### Calculated band gap, mean nearest-neighbour distance and density of crystals that contain silicon

For 10 crystals that contain silicon, the table gives the band gap, mean nearest-neighbour distance and density. These are calculated values, obtained with PBE+D3 in SIESTA. Unlike the other columns, the mean atomic mass needs no calculation of this kind, since the formula alone fixes it.

| crystal | structure | mean atomic mass (u) | band gap (eV) | mean nearest-neighbour distance (Å) | density (g/cm³) |
|---|---|---|---|---|---|
| SiPbO3 | cubic perovskite | 56.7 | 1.23 | 2.025 | 9.00 |
| SiGe5Sn2 | Ama2 | 78.6 | 0.00 | 2.524 | 4.90 |
| SiGe5Sn2 | Fmm2 | 78.6 | 0.00 | 2.532 | 4.91 |
| Si3N4 | P6_3/m | 20.0 | 4.08 | 1.745 | 3.13 |
| SiGe5Sn2 | I-4 | 78.6 | 0.00 | 2.519 | 4.94 |
| MgZnSiO4 | Imma | 26.0 | 3.06 | 1.800 | 4.42 |
| SiS2 | Ibam | 30.7 | 2.51 | 2.165 | 2.08 |
| SiGeAs2O | P2_1 | 53.3 | 0.60 | 2.011 | 4.26 |
| SiS2 | P2_1/c | 30.7 | 2.85 | 2.160 | 2.21 |
| SiGe5Sn2 | Aem2 | 78.6 | 0.00 | 2.522 | 4.93 |

- The density is highest for SiPbO3, at 9.00 g/cm³, and lowest for SiS2 (Ibam), at 2.08 g/cm³.
- There is a tendency for the density and the mean atomic mass to rise together: crystals with a higher density usually have a higher mean atomic mass.
- SiPbO3 and SiGe5Sn2 (Ama2) go against this. Although SiPbO3 has the higher density of the two (9.00 g/cm³ and 4.90 g/cm³), its mean atomic mass of 56.7 u is lower than the 78.6 u of SiGe5Sn2 (Ama2).
- The heavier atoms of SiGe5Sn2 (Ama2) would raise its density, yet SiGe5Sn2 (Ama2) is still less dense than SiPbO3. This follows entirely from the larger volume per atom of SiGe5Sn2 (Ama2): 26.6 Å³, against 10.5 Å³ for SiPbO3.

The band gaps here come from PBE+D3, which usually gives smaller values than measurement does.